In this section we turn to 10 crystals that contain calcium, whose volume per atom, effective hole mass, median optical transition energy and extinction coefficient at 589 nm were calculated with r2SCAN using VASP and are set out in the table below.

| crystal | structure | volume per atom (Å³) | hole mass (mₑ) | median optical transition energy (eV) | extinction coefficient at 589 nm |
|---|---|---|---|---|---|
| CaAg2SiS4 | I222 | 21.22 | 0.398 | 6.0 | 0.03 |
| Ca4H7F | P-43m | 13.31 | 0.404 | 7.1 | 0.06 |
| CaAgAuSiS4 | C2 | 22.37 | 0.452 | 6.0 | 0.03 |
| CaAg2S2 | P-3m1 | 20.74 | 0.485 | 5.7 | 0.23 |
| Ca2AgAu3Si2S8 | P2 | 23.03 | 0.521 | 6.0 | 0.01 |
| CaAu2SiS4 | I222 | 23.43 | 0.533 | 6.0 | 0.00 |
| Ca2Ag3AuSi2S8 | P2 | 21.56 | 0.963 | 5.9 | 0.05 |
| CaTiO3 | cubic perovskite | 11.49 | 1.152 | 6.4 | 0.00 |
| Ca2GeO4 | I4/mmm | 11.71 | 1.284 | 9.9 | 0.00 |
| CaF2 | fluorite | 13.50 | 1.983 | 13.2 | 0.00 |

A tendency can be seen between the two properties, in that a higher extinction coefficient at 589 nm usually comes with a smaller effective hole mass. A departure from this tendency is seen for CaAg2S2 and CaAg2SiS4. Of the two, CaAg2S2 has the higher extinction coefficient at 589 nm, 0.23 compared with 0.03, whereas its effective hole mass, 0.485 mₑ, is larger than the 0.398 mₑ of CaAg2SiS4. Ca2Ag3AuSi2S8 and Ca2AgAu3Si2S8 form another such case. The extinction coefficient at 589 nm of Ca2Ag3AuSi2S8 (0.05) is higher than that of Ca2AgAu3Si2S8 (0.01), and still the effective hole mass of Ca2Ag3AuSi2S8 is larger, at 0.963 mₑ compared with 0.521 mₑ.